On the minimum direct gap and ionisation energy of films with (001) faces

We calculated the minimum direct gap and ionisation energy of 6 films with (001) faces with r2SCAN, using VASP, and the results are given below. The geometries used here came from an earlier relaxation with PBEsol.

| crystal | crystal structure | film | minimum direct gap (eV) | ionisation energy (eV) |
|---|---|---|---|---|
| ScN(001) | rock salt | 9.0 Å | 0.379 | 3.63 |
| RuSe2(001) | Pa-3 | 11.9 Å | 0.621 | 5.14 |
| Na2CdSnS4(001) | I-42m | 16.4 Å | 0.933 | 6.47 |
| In2O3(001) | C2/c | 10.6 Å | 1.837 | 6.54 |
| Mg3Zn2O5(001) | Immm | 15.0 Å | 1.838 | 4.43 |
| NaBr(001) | rock salt | 8.9 Å | 5.133 | 6.67 |

As a tendency, crystals with a larger minimum direct gap also showed a higher ionisation energy. A counterexample was Mg3Zn2O5(001) compared with Na2CdSnS4(001). Its minimum direct gap of 1.838 eV exceeded the 0.933 eV of Na2CdSnS4(001), but its ionisation energy of 4.43 eV was lower than the 6.47 eV of Na2CdSnS4(001).